**Point defects in crystals that contain titanium: calculated defect formation energy, maximum shift of a host atom and outward shift of the neighbours**

For each of 15 point defects in crystals that contain titanium, the defect formation energy, maximum shift of a host atom and outward shift of the neighbours were calculated using PBE as implemented in the unnamed plane-wave code, and the results are collected in the following table.

```
crystal,crystal structure,defect,defect formation energy (eV),max. shift of a host atom (Å),mean outward shift of neighbours (Å)
BaSrHfTiO6,F-43m,"Hf vacancy, cell of 39 atoms",15.10,0.326,0.09
TiSi2C3,I-4m2,"Ti vacancy, cell of 53 atoms",6.75,0.151,0.13
Ba2TiTaO6,P4/mmm,"O vacancy (next to 1 Ta and 1 Ti), cell of 29 atoms",6.26,0.044,0.04
BaTiO3,Cmm2,"O vacancy (5-fold site), +2.4% biaxial strain in the (110) plane, cell of 39 atoms",5.46,0.358,0.36
Ba2SrTi3O9,Pmm2,"O vacancy (site 1 of 6), cell of 29 atoms",5.36,0.241,0.11
ZrTi3O8,C222,"O vacancy (site 2 of 3), cell of 35 atoms",5.21,0.291,0.25
HfTiGe2O8,Immm,"O vacancy (next to 2 Ge and 1 Ti), cell of 35 atoms",3.76,0.383,0.14
TiTaN2,P-3m1,"Ti vacancy, cell of 35 atoms",2.65,0.186,0.12
TiNbAl6,Cmmm,"Al vacancy (site 2 of 3), cell of 47 atoms",2.64,0.150,-0.05
ZrTi5N6,C2/m,"N vacancy (next to 6 Ti), cell of 23 atoms",2.47,0.082,0.07
TiNi,P2_1/m,"Ni vacancy, −1.5% biaxial strain in the (010) plane, cell of 23 atoms",1.20,0.104,-0.02
TiW7,P2/m,"W-on-Ti antisite, cell of 32 atoms",0.20,0.018,-0.01
TiCuW,P3m1,"Cu-on-W antisite, cell of 27 atoms",-0.39,0.143,0.01
Ti2Ta2NbC5,Cm,"Ti-on-Ta antisite (site 1 of 2), cell of 30 atoms",-0.49,0.019,-0.01
TiVW2O8,Immm,"V-on-W antisite, cell of 36 atoms",-1.24,0.102,0.01
```

The outward shift of the neighbours ranges from -0.05 Å for the Al vacancy in TiNbAl6 to 0.36 Å for the O vacancy in BaTiO3. As a rule, though not in every case, the outward shift of the neighbours is larger for crystals whose maximum shift of a host atom is larger. The Al vacancy in TiNbAl6 and the O vacancy in Ba2TiTaO6 provide a counterexample. The maximum shift of a host atom of the Al vacancy in TiNbAl6 is larger (0.150 Å against 0.044 Å), but the outward shift of the neighbours of the Al vacancy in TiNbAl6 is smaller (-0.05 Å against 0.04 Å).